**Computed electron affinity and ionisation energy across films that contain phosphorus**

Calculated electron affinity and ionisation energy for 9 films that contain phosphorus (LDA, CP2K). Geometries: taken from a prior relaxation with PBEsol.

```json
[
  {"crystal": "AlInP2(11-20)", "crystal structure": "P3m1", "film": "10.0 Å", "electron affinity (eV)": 4.23, "ionisation energy (eV)": 5.6},
  {"crystal": "Al3AsP2(11-20)", "crystal structure": "P3m1", "film": "5.9 Å", "electron affinity (eV)": 5.29, "ionisation energy (eV)": 5.6},
  {"crystal": "GaInP2(11-20)", "crystal structure": "R3m", "film": "8.0 Å", "electron affinity (eV)": 4.23, "ionisation energy (eV)": 5.5},
  {"crystal": "AlInAsP(11-20)", "crystal structure": "R3m", "film": "6.1 Å", "electron affinity (eV)": 4.98, "ionisation energy (eV)": 5.5},
  {"crystal": "GaP(110)", "crystal structure": "zinc blende", "film": "9.6 Å", "electron affinity (eV)": 4.59, "ionisation energy (eV)": 5.4},
  {"crystal": "Al2Ga2InP5(100)", "crystal structure": "I-4m2", "film": "5.9 Å", "electron affinity (eV)": 5.28, "ionisation energy (eV)": 5.4},
  {"crystal": "AgAsPI(110)", "crystal structure": "Pmm2", "film": "5.5 Å", "electron affinity (eV)": 4.77, "ionisation energy (eV)": 5.1},
  {"crystal": "Ga2In2BiP3(010)", "crystal structure": "Cm", "film": "6.1 Å", "electron affinity (eV)": 4.83, "ionisation energy (eV)": 5.0},
  {"crystal": "In3SbP2(100)", "crystal structure": "I-4m2", "film": "6.5 Å", "electron affinity (eV)": 4.81, "ionisation energy (eV)": 4.9}
]
```

Averaged over the 4 crystals that contain aluminium, the ionisation energy is 5.5 eV. The remaining crystals average 5.2 eV. Sorting by electron affinity does not put the ionisation energy in any recognisable order.